## Computed density, volume per atom and minimum direct gap for crystals of space group R3m

The following table gives density, volume per atom and minimum direct gap for 8 crystals of space group R3m. The values were obtained from PBE+U calculations performed with VASP 6.6.1. The mean atomic mass is not a calculated result but follows directly from the chemical formula.

| crystal | mean atomic mass (u) | density (g/cm³) | volume per atom (Å³) | minimum direct gap (eV) |
|---|---|---|---|---|
| V2MnCoP2 | 46 | 5.9 | 12.9 | 0.6 |
| BaCeO2F2 | 58 | 5.6 | 17.1 | 2.3 |
| PbTiO3 | 61 | 7.8 | 12.9 | 2.4 |
| V2MnCoAs2 | 61 | 7.1 | 14.2 | 0.8 |
| Zn4Se3O | 64 | 5.3 | 20.2 | 0.2 |
| HfTiPb2O6 | 74 | 8.9 | 13.7 | 2.9 |
| V2MnCoSb2 | 77 | 7.7 | 16.5 | 0.7 |
| Zn4TeSe3 | 78 | 5.3 | 24.7 | 0.6 |

In the series V2MnCoP2 12.9 Å³, V2MnCoAs2 14.2 Å³, V2MnCoSb2 16.5 Å³, where one element moves down its group, the volume per atom rises at each step. Crystals with a larger volume per atom tend to have a lower density. The tendency does not hold for V2MnCoSb2 compared with V2MnCoP2. Although the volume per atom of V2MnCoSb2 is larger, 16.5 Å³ as opposed to 12.9 Å³, its density of 7.7 g/cm³ is higher than the 5.9 g/cm³ of V2MnCoP2. In comparison with V2MnCoP2, the crystal V2MnCoSb2 has more volume per atom yet a higher density. The reason is the mean atomic mass: 77 u for V2MnCoSb2 and 46 u for V2MnCoP2.